# Computed elastic constant C12, longitudinal speed of sound and Young's modulus for a set of crystals of space group I4/mmm

This table summarises the elastic constant C12, longitudinal speed of sound and Young's modulus of 6 crystals of space group I4/mmm. Each value comes from a PET-OMAD-S calculation run in UPET.

```
crystal	C12 (GPa)	longitudinal speed of sound (km/s)	Young's modulus (GPa)
Cs2HgO2	15.34	2.48	26.0
Sn5Te4Se	55.20	3.39	56.2
LuPd2Si2	92.56	4.59	114.7
LaCo2Si2	94.15	5.93	202.1
YCo2Si2	100.50	6.76	243.7
ScCo2Si2	111.81	7.24	237.4
```

At 111.81 GPa, the elastic constant C12 of ScCo2Si2 is the highest in the set. At the other end, Cs2HgO2 has an elastic constant C12 of 15.34 GPa. Ordering the crystals by elastic constant C12 gives exactly the same sequence as ordering them by longitudinal speed of sound, without exception.